Results for crystals that contain indium: volume per atom and formation energy

The volume per atom and formation energy of 15 crystals that contain indium were computed with the unnamed code, using r2SCAN, and are shown in the following table. The mean atomic mass in the table is not a result of the calculations. It follows directly from the formula.

| crystal | structure | volume per atom (Å³) | formation energy (eV/atom) | mean atomic mass (u) |
|---|---|---|---|---|
| NaSrIn2 | Heusler | 29.76 | −0.329 | 85.1 |
| InBi | NiAs type | 30.92 | 0.049 | 161.9 |
| ScInN2 | Fd-3m | 12.01 | −1.029 | 46.9 |
| AlGa2InSb2As2 | Pm | 27.18 | −0.307 | 84.3 |
| YSc2InN4 | I4/mmm | 12.59 | −1.491 | 43.7 |
| In5Sb3P2 | R3m | 31.30 | −0.236 | 100.1 |
| In3O4 | Fd-3m | 14.20 | −1.646 | 58.4 |
| In2Ni3Ag | P-6m2 | 16.58 | −0.037 | 85.6 |
| GaInO3 | R-3c | 10.72 | −1.846 | 46.5 |
| In2Cu | I4/mcm | 19.53 | −0.027 | 97.7 |
| YScInN3 | Amm2 | 15.09 | −1.277 | 48.5 |
| YSc2In2N5 | R-3m | 12.51 | −1.207 | 47.8 |
| In4SbP3 | P-43m | 27.94 | −0.298 | 84.2 |
| In3Au | Fm-3m | 23.61 | 0.018 | 135.4 |
| Ga4In2Sb3As3 | P3m1 | 27.72 | −0.308 | 91.5 |

No crystal in the table exceeds the volume per atom of In5Sb3P2, which is 31.30 Å³, and none falls below that of GaInO3, which is 10.72 Å³. If one sorts the crystals by mean atomic mass, the volume per atom mostly increases along with it: a higher mean atomic mass tends to come with a larger volume per atom.

Compare In2Cu with In4SbP3. The mean atomic mass of In2Cu is higher (97.7 u against 84.2 u), while its volume per atom is smaller (19.53 Å³ against 27.94 Å³), contrary to the tendency. Another such case is In3Au compared with NaSrIn2. The mean atomic mass of In3Au, 135.4 u, is higher than the 85.1 u found for NaSrIn2, yet the volume per atom of In3Au (23.61 Å³) is smaller than that of NaSrIn2 (29.76 Å³). Keep in mind that such calculations cannot tell us whether every one of these crystals can actually be made. Some are known only on paper.